## Calculated densities of crystals of two elements

For 10 crystals of two elements, the densities were calculated with r2SCANh, using the unnamed code. The results are collected in the following table. No calculation was needed for the mean atomic mass, which was obtained from the formula of each crystal.

| crystal | structure | density (g/cm³) | mean atomic mass (u) |
|---|---|---|---|
| Na2S | antifluorite | 1.9 | 26.01 |
| KBr | zinc blende | 2.0 | 59.50 |
| NaCl | CsCl type | 2.3 | 29.22 |
| SrCl2 | fluorite | 3.1 | 52.84 |
| KBr | CsCl type | 3.1 | 59.50 |
| CsCl | CsCl type | 3.9 | 84.18 |
| BaS | CsCl type | 5.0 | 84.70 |
| ZnSe | zinc blende | 5.3 | 72.18 |
| CdTe | zinc blende | 5.6 | 120.00 |
| WSe2 | P6_3/mmc | 9.2 | 113.93 |

The density and the mean atomic mass went largely together: a higher density usually came with a higher mean atomic mass. One exception was SrCl2: its density was higher than that of KBr (zinc blende) (3.1 g/cm³ against 2.0 g/cm³), yet its mean atomic mass, 52.84 u, was lower than the 59.50 u of KBr (zinc blende). KBr (zinc blende) was the less dense of the two even though its atoms were heavier. The reason was the room they took up: the volume per atom was 50 Å³, against 29 Å³ for SrCl2, and density is the mean atomic mass divided by the volume per atom. Among the crystals of the table, WSe2 had the highest density, at 9.2 g/cm³, and Na2S the lowest, at 1.9 g/cm³.